**Calculated change in volume per atom and distance to the site's neighbours for point defects in crystals that contain oxygen**

The change in volume per atom and distance to the site's neighbours of 10 point defects in crystals that contain oxygen are given in the table. All of them were obtained from calculations with PBEsol in the unnamed plane-wave code.

\begin{tabular}{lrrrr}
\hline
crystal & crystal structure & defect & change in volume (\%) & mean distance to neighbours (Å) \\
\hline
HfO2 & P4\_2/nmc & 25\% Co & -1.54 & 1.818 \\
LaVO4 & I4\_1/amd & Nb-doped, cell of 36 atoms & 1.46 & 1.838 \\
KNbO3 & P4mm & Mo-doped, cell of 30 atoms & -1.96 & 1.943 \\
Ta2O5 & Cmmm & 25\% Mo & -1.22 & 1.953 \\
Ca2SnO4 & Pbam & Ga-doped, cell of 56 atoms & -0.79 & 2.066 \\
CaZn5Cd2O8 & P3m1 & 16.7\% In & 0.28 & 2.079 \\
BiFeO3 & R3c & Se-doped, cell of 40 atoms & 3.17 & 2.079 \\
Hf6O & P-31c & 25\% C & 0.69 & 2.243 \\
Ba2LaRuO6 & R-3 & Se-doped, cell of 30 atoms & 5.52 & 2.461 \\
In2O3 & R-3c & P-doped, cell of 30 atoms & 4.69 & 2.554 \\
\hline
\end{tabular}

The distance to the site's neighbours is largest for P-doped In2O3 (2.554 Å) and smallest for HfO2 with 25% Co (1.818 Å). On the whole, the change in volume per atom goes up with the distance to the site's neighbours: where the distance to the site's neighbours is larger, the change in volume per atom is mostly larger too. Compare Ga-doped Ca2SnO4 with Nb-doped LaVO4: the distance to the site's neighbours is 2.066 Å for Ga-doped Ca2SnO4 and 1.838 Å for Nb-doped LaVO4, so Ga-doped Ca2SnO4 has the larger distance to the site's neighbours. Even so, its change in volume per atom of -0.79 % is smaller than the 1.46 % of Nb-doped LaVO4. The distance to the site's neighbours is almost identical for HfO2 with 25% Co and Nb-doped LaVO4, at 1.818 Å and 1.838 Å. Their change in volume per atom is not: -1.54 % for HfO2 with 25% Co and 1.46 % for Nb-doped LaVO4.